**Calculated density and density of states near the Fermi level of crystals of four elements**

The table below lists the density and density of states near the Fermi level of 14 crystals of four elements, all calculated with PBE in VASP 6.6.1.

```
crystal             density (g/cm³)  DOS within 0.2 eV of the Fermi level (states/eV per atom)
Y4MgScRu2 (R-3m)               5.71                                                      1.009
La2InAu2Ge (P3m1)              9.32                                                      0.661
Ti2NbMoSi4 (Pmm2)              5.46                                                      0.508
NaNb2BiO6 (P4mm)               6.37                                                      0.441
TaW4CN4 (P-6m2)               15.55                                                      0.382
ZrHf2NbN4 (Pmm2)              10.71                                                      0.328
Hf3NbC2N2 (Cm)                11.92                                                      0.306
LiOsSi2O6 (Fm-3m)              5.18                                                      0.299
ZrHf3CN3 (I4mm)               11.76                                                      0.269
Hf2MoSiN4 (P4mm)              10.16                                                      0.263
Zr2Hf3C2N3 (R3m)              10.64                                                      0.239
Cd2Sn2TeSe3 (Pmmm)             6.36                                                      0.186
Sr2VAlO6 (P4/mmm)              5.10                                                      0.090
YSc3BN5 (R3m)                  4.62                                                      0.015
```

No crystal in the table has a density above that of TaW4CN4, which comes to 15.55 g/cm³, and none falls below that of YSc3BN5, at 4.62 g/cm³. In this table, the density does not rise or fall in any consistent way with the density of states near the Fermi level.